## Values of band gaps in crystals that contain tin

Using GPAW 26.7.0 and PBEsol, we obtained the band gaps of 19 crystals that contain tin, listed in the table that follows. We used structures that had previously been relaxed with r2SCAN+D3(BJ). We include the mean atomic mass for reference. It is obtained from the formula, not computed.

```
crystal     structure  mean atomic mass (u)  band gap (eV)
MoSn3S8         P-6m2                 59.05           0.00
MgSnO2           Imma                 43.75           1.63
HfSn3Se2S6       C2/m                 73.74           0.46
NbSnS4           P2/m                 56.64           0.00
ZrSn2S6          C2/m                 57.89           0.49
Pt2SnSe4S2         C2                 98.76           0.69
Sn2SeS3         P-3m1                 68.76           1.13
Nb3SnS8         P-3m1                 54.49           0.00
SnS2        CdI2 type                 60.94           1.35
NbSn3S8         P-3m1                 58.79           0.00
TiSn2S6          C2/m                 53.07           0.27
Sn2TeSe2S          Pm                 92.50           0.00
ZnSn3O4          Pmm2                 60.69           0.40
HfSnSeS3         C2/m                 78.73           0.00
ZrPtSn2Se8       P2/m                 96.29           0.18
Hf2SnS6          C2/m                 74.23           0.64
Hf3SnSe2S6       C2/m                 83.71           0.00
PtSn3Se2S6         Cm                 75.13           0.56
Sn2CS2         I4/mmm                 62.71           0.00
```

SnS2 (60.94 u) and ZnSn3O4 (60.69 u) match closely in mean atomic mass. Their band gap, however, is 1.35 eV and 0.40 eV, respectively. The mean atomic mass and the band gap do not appear to be related in any systematic way here. Averaged over the 3 crystals that contain niobium, the band gap is 0.00 eV. For the remaining crystals it is 0.49 eV.